For 11 films with (001) faces, the density of states near the Fermi level and maximum atomic spin moment were calculated with LDA (VWN), using FLEUR, and are collected in the table that follows. All structures entered the calculations in the form obtained from an earlier relaxation with PBEsol.

| crystal | crystal structure | film | DOS within 0.2 eV of the Fermi level (states/eV per atom) | max. spin moment of an atom (μB) |
|---|---|---|---|---|
| MnS(001) | rock salt | 14.9 Å | 0.7 | 3.88 |
| MnFeNi2(001) | – | 9 Å, Mn at the surface | 1.2 | 3.13 |
| Co3Pd2(001) | – | 8 Å, Pd at the surface | 1.2 | 1.92 |
| Co3NiPd(001) | – | 8 Å, Ni at the surface | 1.4 | 1.85 |
| Co(001) | – | 14 Å, Co at the surface | 1.2 | 1.79 |
| Co3Ni(001) | – | 14 Å, Ni at the surface | 1.3 | 1.64 |
| Co3Rh(001) | – | 14 Å, Rh at the surface | 1.5 | 1.62 |
| Fe2MoB4(001) | Immm | 18.8 Å | 0.6 | 1.41 |
| TiAu2(001) | – | 13 Å, Au at the surface | 1.1 | 0.00 |
| Ti3Au4Pd2(001) | – | 13 Å, Pd at the surface | 1.0 | 0.00 |
| Ti3Ag2Au4(001) | – | 13 Å, Ag at the surface | 1.3 | 0.00 |

No clear tendency links the density of states near the Fermi level with the maximum atomic spin moment in this set of crystals.